The table below gives the minimum direct gap and effective electron mass of 15 crystals of three elements, which I calculated with AM05 in SIESTA. Structural relaxation was done separately, with r2SCAN, before these runs. The mean atomic mass column comes from the formula alone, not from the calculations.

```
crystal   structure  minimum direct gap (eV)  electron mass (mₑ)  mean atomic mass (u)
TiSiO4       P6_3mc                      4.0                 2.7                    23
TiGeO4         P312                      4.0                 1.7                    31
HfTiO4       Pmc2_1                      3.0                 1.5                    48
LaScO3         P3m1                      3.7                 1.0                    46
AlB2N3       Cmc2_1                      4.6                 0.9                    15
SiGeO4       P6_3mc                      4.4                 0.6                    27
SnSiO4         P2_1                      2.6                 0.6                    35
HfSiO4       P6_3mc                      5.4                 0.6                    45
SnSiO4       P6_3mc                      2.9                 0.5                    35
Tl2CO3         C2/m                      2.3                 0.5                    78
Sn2TeS3          C2                      1.6                 0.4                    77
Ca3SeS2       P-3m1                      2.9                 0.4                    44
AlGa4P5         R3m                      1.8                 0.3                    46
In2Sn3O6     I4/mmm                      0.3                 0.3                    62
HfSn3O8        C2/m                      1.8                 0.3                    55
```

HfSiO4 has the largest minimum direct gap in the table, at 5.4 eV, and In2Sn3O6 the smallest, at 0.3 eV. I see a general tendency for effective electron mass and minimum direct gap to increase together. The tendency does not hold for HfTiO4 and SiGeO4. Although HfTiO4 has the larger effective electron mass, 1.5 mₑ compared with 0.6 mₑ, its minimum direct gap of 3.0 eV is smaller than the 4.4 eV of SiGeO4. Mean minimum direct gap: 1.8 eV for the 5 crystals that contain tin, 3.6 eV for the rest.